Calculated density of states near the Fermi level, net spin moment per atom and degree of spin polarisation near the Fermi level of crystals that contain iron

For 8 crystals that contain iron, the table gives the density of states near the Fermi level, net spin moment per atom and degree of spin polarisation near the Fermi level as calculated with LDA. The calculations were run in FLEUR MaX-R8.1. Before these calculations, the structures had been relaxed with a different method, PBE. The mean atomic mass in the table is not a result of the calculations. It follows directly from the chemical formula.

| crystal | mean atomic mass (u) | DOS within 0.2 eV of the Fermi level (states/eV per atom) | net moment per atom (μB) | degree of spin polarisation (%) |
|---|---|---|---|---|
| Fe2PdPt (P4mm) | 103.3 | 0.85 | 1.53 | 42 |
| FeCoPd2 (Pmm2) | 81.9 | 0.95 | 1.33 | 68 |
| Fe3Sn (P6_3/mmc) | 71.6 | 0.75 | 1.64 | 11 |
| Fe2CoPd (R3m) | 69.3 | 1.10 | 1.83 | 62 |
| Fe2CoNi (P4/mmm) | 57.3 | 1.28 | 1.93 | 76 |
| Zn2FeSi (Heusler) | 53.7 | 1.05 | 0.40 | 62 |
| FeCo2NiB4 (Pm) | 34.5 | 0.33 | 0.01 | 14 |
| Ca2NbFeO6 (P4/mmm) | 32.5 | 0.30 | 0.27 | 46 |

As a general tendency, the density of states near the Fermi level and the degree of spin polarisation near the Fermi level rise together: crystals whose density of states near the Fermi level is higher usually have a higher degree of spin polarisation near the Fermi level. Ca2NbFeO6 and Fe3Sn are one counterexample. The density of states near the Fermi level of Fe3Sn (0.75 states/eV per atom) is higher than that of Ca2NbFeO6 (0.30 states/eV per atom), but the degree of spin polarisation near the Fermi level of Fe3Sn (11 %) is lower than that of Ca2NbFeO6 (46 %). At 1.28 states/eV per atom, the density of states near the Fermi level of Fe2CoNi is the highest in this set, while Ca2NbFeO6 has the lowest density of states near the Fermi level, 0.30 states/eV per atom.